### Crystals of space group P6/mmm compared by elastic constant C44, transverse speed of sound and shear modulus

Below are elastic constant C44, transverse speed of sound and shear modulus of 10 crystals of space group P6/mmm, calculated with PBEsol using VASP.

| crystal | C44 (GPa) | transverse speed of sound (km/s) | shear modulus (GPa) |
|---|---|---|---|
| Y3ScB8 | 172 | 5.845 | 166 |
| Hf3TaB8 | 271 | 4.575 | 244 |
| LuYCo6B4 | 147 | 3.910 | 134 |
| SrAl2 | 40 | 2.967 | 27 |
| CaCu5 | 51 | 2.602 | 46 |
| Zr | 33 | 2.587 | 46 |
| WSe3 | 13 | 2.385 | 31 |
| CdCu5 | 44 | 2.317 | 47 |
| Sn | 21 | 1.782 | 23 |
| NaHg2 | 9 | 1.154 | 13 |

Where the shear modulus is higher, the elastic constant C44 is mostly higher as well. Zr breaks the pattern relative to SrAl2, with a higher shear modulus (46 GPa vs 27 GPa) but a lower elastic constant C44 (33 GPa vs 40 GPa). Mean elastic constant C44: 197 GPa for the 3 crystals that contain boron, 30 GPa for the others. The elastic constant C44 ranges from 9 GPa for NaHg2 to 271 GPa for Hf3TaB8.